The table below lists the Fermi velocity, density of states near the Fermi level and formation energy of 6 crystals that contain lithium, all calculated with PBE in VASP.

```json
[
  {"crystal": "Li2AlAg (Heusler)", "mean Fermi velocity (×10⁵ m/s)": 10.30, "DOS within 0.2 eV of the Fermi level (states/eV per atom)": 0.3, "formation energy (eV/atom)": -0.1634},
  {"crystal": "Li3In (I4/mmm)", "mean Fermi velocity (×10⁵ m/s)": 7.86, "DOS within 0.2 eV of the Fermi level (states/eV per atom)": 0.4, "formation energy (eV/atom)": -0.2475},
  {"crystal": "LiSnTeSe (R3m)", "mean Fermi velocity (×10⁵ m/s)": 6.05, "DOS within 0.2 eV of the Fermi level (states/eV per atom)": 0.3, "formation energy (eV/atom)": -0.5851},
  {"crystal": "CaLiAlAg (F-43m)", "mean Fermi velocity (×10⁵ m/s)": 4.63, "DOS within 0.2 eV of the Fermi level (states/eV per atom)": 0.6, "formation energy (eV/atom)": -0.1645},
  {"crystal": "LiNbSO (Pmm2)", "mean Fermi velocity (×10⁵ m/s)": 2.89, "DOS within 0.2 eV of the Fermi level (states/eV per atom)": 0.3, "formation energy (eV/atom)": -1.5112},
  {"crystal": "LiSc2Pt (Heusler)", "mean Fermi velocity (×10⁵ m/s)": 2.34, "DOS within 0.2 eV of the Fermi level (states/eV per atom)": 0.8, "formation energy (eV/atom)": -0.7295}
]
```

Broadly speaking, crystals whose Fermi velocity is higher mostly have a higher formation energy too. One exception is Li3In against CaLiAlAg: Li3In has the higher Fermi velocity (7.86 ×10⁵ m/s against 4.63 ×10⁵ m/s), yet its formation energy is lower, at −0.2475 eV/atom compared with −0.1645 eV/atom. The formation energy ranges from −1.5112 eV/atom for LiNbSO up to −0.1634 eV/atom for Li2AlAg.